# Minimum direct gap, effective electron mass and effective hole mass of crystals that contain selenium: calculated values

Using GPAW 26.7.0 and r2SCAN, we determined the minimum direct gap, effective electron mass and effective hole mass of 10 crystals that contain selenium. The table summarizes these results. Structural relaxation had been performed beforehand with PBE+D3(BJ). Values of the mean atomic mass were taken from the formula of each crystal rather than from the calculations.

| crystal | structure | minimum direct gap (eV) | electron mass (mₑ) | hole mass (mₑ) | mean atomic mass (u) |
|---|---|---|---|---|---|
| WSe2 | P6_3/mmc | 1.688 | 0.45 | 0.775 | 114 |
| HfSeS | P3m1 | 1.884 | 0.54 | 0.317 | 97 |
| MoSe2 | P6_3/mmc | 1.549 | 0.53 | 0.863 | 85 |
| Ga4In4Se7S | P3m1 | 0.888 | 0.12 | 0.241 | 83 |
| Ga3InSe4 | P3m1 | 1.069 | 0.13 | 0.256 | 80 |
| In4SeS3 | P3m1 | 1.056 | 0.15 | 0.290 | 79 |
| W2Mo2SeS7 | P3m1 | 1.133 | 0.69 | 0.820 | 72 |
| Al2TeSe | R3m | 1.842 | 0.37 | 0.378 | 65 |
| Al2SeS | P-6m2 | 2.764 | 0.83 | 0.540 | 41 |
| Al4SeS3 | P3m1 | 2.736 | 0.51 | 0.584 | 35 |

The calculations placed Al2SeS at the top of the range in minimum direct gap, with 2.764 eV, and Ga4In4Se7S at the bottom, with 0.888 eV. The minimum direct gap tended to rise with the effective electron mass. Against this tendency, the effective electron mass of W2Mo2SeS7 (0.69 mₑ) exceeded that of Al2TeSe (0.37 mₑ), while the minimum direct gap of W2Mo2SeS7, at 1.133 eV, was smaller than that of Al2TeSe, at 1.842 eV. The mean minimum direct gap was 2.447 eV among the 3 crystals that contain aluminium and 1.324 eV among the others.